**Formation energy, Young's modulus and longitudinal speed of sound across crystals that contain zinc**

Below are the formation energy, Young's modulus and longitudinal speed of sound of 14 crystals that contain zinc, each calculated with SevenNet-l3i5 using SevenNet.

| crystal | structure | formation energy (eV/atom) | Young's modulus (GPa) | longitudinal speed of sound (km/s) |
|---|---|---|---|---|
| Mg2ZnSi2GeP6 | Cm | −0.235 | 48.82 | 5.43 |
| Zn2CdHg3Te6 | P3m1 | −0.300 | 34.10 | 2.86 |
| MgZnSiGeP4 | I-4 | −0.320 | 76.66 | 5.92 |
| ZnCu2GeTeSe3 | P1 | −0.320 | 53.35 | 3.90 |
| ZnCdHgTe3 | Imm2 | −0.366 | 37.46 | 3.01 |
| MgZn3Se4 | Pm-3m | −0.609 | 82.50 | 4.44 |
| ZnHgO2 | P3m1 | −0.744 | 62.07 | 3.94 |
| Zn3CdO4 | Pm-3m | −1.140 | 145.83 | 5.80 |
| Zn3CdO4 | P-43m | −1.302 | 84.46 | 5.32 |
| MgZnCdCuO4 | Pm | −1.310 | 69.99 | 5.13 |
| Mg2ZnHgO4 | P4mm | −1.601 | 90.71 | 4.84 |
| MgZnSi2O6 | P2/m | −2.304 | 122.95 | 7.29 |
| HfZnO3 | Cm | −2.535 | 109.91 | 4.33 |
| K2MgZnF6 | Fm-3m | −2.968 | 95.00 | 5.92 |

I find the highest formation energy for Mg2ZnSi2GeP6 (−0.235 eV/atom) and the lowest for K2MgZnF6 (−2.968 eV/atom). Where the formation energy is higher, the Young's modulus is usually lower. I note an exception in Zn3CdO4 (Pm-3m) and Mg2ZnHgO4. The formation energy is −1.140 eV/atom for Zn3CdO4 (Pm-3m) and −1.601 eV/atom for Mg2ZnHgO4, and the Young's modulus is 145.83 GPa and 90.71 GPa, so the Young's modulus of Zn3CdO4 (Pm-3m) is higher. The 3 crystals that contain germanium have a mean formation energy of −0.292 eV/atom. The others average −1.380 eV/atom.